Listing of change in volume per atom and distance to the site's neighbours for point defects in crystals that contain selenium

Below are 8 point defects in crystals that contain selenium with their change in volume per atom and distance to the site's neighbours, each calculated in CP2K 2026.2 using LDA.

<table>
<tr><th>crystal</th><th>crystal structure</th><th>defect</th><th>change in volume (%)</th><th>mean distance to neighbours (Å)</th></tr>
<tr><td>Se</td><td>C2</td><td>4.17% Bi, +2% biaxial strain in the (11-20) plane</td><td>0.769</td><td>2.75</td></tr>
<tr><td>TiSnSeS3</td><td>P3m1</td><td>Ga-doped, cell of 24 atoms</td><td>-3.675</td><td>2.44</td></tr>
<tr><td>ZrSn4Se2S8</td><td>P3m1</td><td>25% Bi</td><td>1.344</td><td>2.75</td></tr>
<tr><td>AlSe</td><td>P-6m2</td><td>P-doped, cell of 32 atoms</td><td>-1.977</td><td>2.30</td></tr>
<tr><td>Cd3SeS2</td><td>Cmc2_1</td><td>16.7% Al</td><td>-0.939</td><td>2.34</td></tr>
<tr><td>MoSeS</td><td>C2/m</td><td>Cl-doped, cell of 24 atoms</td><td>-0.342</td><td>2.47</td></tr>
<tr><td>Ga3InTe2Se2</td><td>P3m1</td><td>Sb-doped, cell of 32 atoms</td><td>-1.017</td><td>2.59</td></tr>
<tr><td>TiMoTe2Se2</td><td>P3m1</td><td>As-doped, cell of 24 atoms</td><td>-0.345</td><td>2.47</td></tr>
</table>

As a rule, where the distance to the site's neighbours is larger, the change in volume per atom is larger too. Compare Sb-doped Ga3InTe2Se2 with Cl-doped MoSeS: the distance to the site's neighbours of Sb-doped Ga3InTe2Se2 is larger at 2.59 Å (against 2.47 Å), but its change in volume per atom of -1.017 % is smaller than the -0.342 % of Cl-doped MoSeS.